What this table holds is the formation energy, density, density of states near the Fermi level and mean nearest-neighbour distance of 12 crystals that contain germanium. None of it is measured: every value comes from r2SCAN+SOC calculations run in the unnamed plane-wave code.

```
crystal      structure  formation energy (eV/atom)  density (g/cm³)  DOS within 0.2 eV of the Fermi level (states/eV per atom)  mean nearest-neighbour distance (Å)
Ge3Sn2C           P3m1                        0.41             5.76                                                        0.1                                 2.30
SiGe4Pb3         P-43m                        0.23             6.79                                                        0.1                                 2.56
Ge2BC2          I4/mmm                        0.95             4.88                                                        0.2                                 1.65
LaAlGe          I4_1md                       −0.81             5.60                                                        0.2                                 2.74
TiNbSi2Ge2        F222                       −0.43             6.26                                                        0.3                                 2.58
WMoSiGe           Pmm2                        0.00            10.30                                                        0.3                                 2.53
BaAg2Ge2        I4/mmm                       −0.36             7.20                                                        0.4                                 2.79
Ti2VGe6           C222                       −0.30             7.02                                                        0.4                                 2.62
Th2Ge           I4/mcm                       −0.65            10.63                                                        0.6                                 3.12
Re2SiGe           P2_1                       −0.01            13.89                                                        0.7                                 2.42
Ti2Pd3MoGe3       Amm2                       −0.51             8.73                                                        0.7                                 2.54
Th3Ge2          P4/mbm                       −0.76            10.50                                                        0.8                                 2.98
```

On the whole, the higher the formation energy, the smaller the mean nearest-neighbour distance, as a rule rather than without fail. Compare Ti2VGe6 with Ti2Pd3MoGe3. The formation energy is higher for Ti2VGe6 (−0.30 eV/atom against −0.51 eV/atom), but the mean nearest-neighbour distance of Ti2VGe6 is larger (2.62 Å against 2.54 Å).

We see the same kind of exception again with SiGe4Pb3 and Re2SiGe. Here SiGe4Pb3 has the higher formation energy, 0.23 eV/atom against −0.01 eV/atom for Re2SiGe, so you might expect its mean nearest-neighbour distance to follow, but the mean nearest-neighbour distance of SiGe4Pb3 is larger, at 2.56 Å compared with 2.42 Å. Of all the crystals here, the formation energy is highest for Ge2BC2 (0.95 eV/atom) and lowest for LaAlGe (−0.81 eV/atom).